Table of band gap, mean nearest-neighbour distance and formation energy for crystals that contain scandium

We calculate the band gap, mean nearest-neighbour distance and formation energy of 18 crystals that contain scandium with revPBE in SIESTA, and the table below gives the results. The column of mean atomic masses needs no calculation, since the formula fixes it. revPBE tends to underestimate band gaps compared with measurement.

```
crystal           structure  band gap (eV)  mean atomic mass (u)  mean nearest-neighbour distance (Å)  formation energy (eV/atom)
ScGeSbTe4              Cmme           0.00                107.11                                 3.02                       -0.38
ScInO3     cubic perovskite           0.00                 41.55                                 2.21                       -1.76
MgSc2C2               P-3m1           0.00                 27.65                                 2.38                       -0.17
ScTaC2                 R-3m           0.00                 62.48                                 2.26                       -0.77
ScAlBi2O6            P4/mmm           0.76                 58.59                                 2.10                       -1.92
Sc4AlGaN6                Cm           1.08                 30.05                                 2.01                       -1.48
Sc2GaN3              Cmc2_1           1.14                 33.61                                 2.04                       -1.31
ScInCu2O4              P2/m           1.17                 43.86                                 1.95                       -1.64
KScTeS                 Pmm2           1.18                 60.93                                 2.74                       -1.37
ScAlAg2O4             P-3m1           1.50                 43.96                                 2.07                       -1.98
ScInN2                 R-3m           1.80                 46.95                                 2.30                       -0.82
ScGaN2                 P3m1           2.08                 35.67                                 2.03                       -1.10
ScGa3O6                  R3           2.84                 35.01                                 1.99                       -2.07
La2YScO6               Amm2           3.40                 50.77                                 2.22                       -3.40
ScTaO4               Cmc2_1           3.44                 48.32                                 1.97                       -3.09
ScGaO3                  R32           3.50                 32.54                                 2.03                       -2.51
ScTa2GaO8                Cm           3.54                 50.38                                 1.92                       -2.67
LuScTa2O8                P2           4.02                 59.15                                 1.98                       -3.12
```

Crystals with a higher formation energy mostly have a smaller band gap. The tendency does not hold for ScInN2 and ScInO3. Although ScInN2 has the higher formation energy of the two, -0.82 eV/atom against -1.76 eV/atom, its band gap of 1.80 eV is larger than the 0.00 eV of ScInO3. Likewise, ScGaN2 shows the higher formation energy (-1.10 eV/atom, compared with -1.92 eV/atom for ScAlBi2O6), while its band gap is larger: 2.08 eV against 0.76 eV for ScAlBi2O6.